**Minimum direct gap, volume per atom and maximum zone-centre phonon frequency without LO shift in a set of crystals with the half-Heusler structure**

Calculations with LDA, run in ABINIT 10.8.3, provide the minimum direct gap, volume per atom and maximum zone-centre phonon frequency without LO shift of the 8 crystals with the half-Heusler structure listed below.

| crystal | minimum direct gap (eV) | volume per atom (Å³) | max. phonon at Γ, no LO shift (cm⁻¹) |
|---|---|---|---|
| LiAgS | 0.4 | 16.4 | 282 |
| LiZnAs | 0.8 | 16.2 | 339 |
| LiZnN | 1.0 | 9.1 | 494 |
| NbFeBi | 1.3 | 17.7 | 253 |
| NbFeAs | 1.3 | 14.6 | 293 |
| LiZnP | 1.8 | 14.6 | 386 |
| ZrCoAs | 2.0 | 15.6 | 263 |
| ZrCoP | 2.0 | 14.6 | 309 |

The extremes of the maximum zone-centre phonon frequency without LO shift in this set are LiZnN, at 494 cm⁻¹, and NbFeBi, at 253 cm⁻¹, the former being the highest and the latter the lowest. A higher maximum zone-centre phonon frequency without LO shift is usually accompanied by a smaller volume per atom in this table. An exception is LiZnAs compared with NbFeAs. Its maximum zone-centre phonon frequency without LO shift is higher: 339 cm⁻¹ versus 293 cm⁻¹. Its volume per atom is larger: 16.2 Å³ versus 14.6 Å³. Splitting the table into the 3 crystals that contain zinc and the remainder gives mean maximum zone-centre phonon frequencies without LO shift of 406 cm⁻¹ and 280 cm⁻¹, respectively. Replacing one element by its heavier congeners gives LiZnN 494 cm⁻¹, LiZnP 386 cm⁻¹, LiZnAs 339 cm⁻¹, and the maximum zone-centre phonon frequency without LO shift decreases each time.